**Numerical results for crystals of three elements: maximum zone-centre phonon frequency without LO shift and Debye temperature**

For 12 crystals of three elements, the maximum zone-centre phonon frequency without LO shift and Debye temperature were calculated with PET-MAD-S 1.6, using UPET, and are listed below.

| crystal | structure | max. phonon at Γ, no LO shift (cm⁻¹) | elastic Debye temperature (K) |
|---|---|---|---|
| ZrMoSi2 | R-3m | 365 | 393.38 |
| LiCuAu | Imma | 311 | 273.68 |
| Al3Ga3Cu2 | P-4m2 | 306 | 254.54 |
| Zn3Cd5Te8 | Cm | 183 | 176.51 |
| VSiC2 | R3m | 772 | 765.18 |
| InCuSn | R-3m | 152 | 197.26 |
| Hf5SiN8 | R-3m | 838 | 443.78 |
| Cu12Sn3Sb | Fmm2 | 211 | 276.99 |
| TaNbB2 | P-6m2 | 586 | 459.99 |
| TaVP2 | Pmm2 | 394 | 505.05 |
| BeCd4Te5 | R3m | 463 | 164.62 |
| TaAlRu | Amm2 | 513 | 366.74 |

Hf5SiN8 shows the highest maximum zone-centre phonon frequency without LO shift in the table, 838 cm⁻¹. The lowest maximum zone-centre phonon frequency without LO shift, 152 cm⁻¹, belongs to InCuSn. Crystals with a higher maximum zone-centre phonon frequency without LO shift tend to have a higher Debye temperature. The tendency does not hold for BeCd4Te5 compared with Cu12Sn3Sb. Although the maximum zone-centre phonon frequency without LO shift of BeCd4Te5 is higher, at 463 cm⁻¹ against 211 cm⁻¹, its Debye temperature of 164.62 K is lower than the 276.99 K of Cu12Sn3Sb. Averaged over the 3 crystals that contain silicon, the maximum zone-centre phonon frequency without LO shift is 658 cm⁻¹. For the remaining crystals it is 347 cm⁻¹.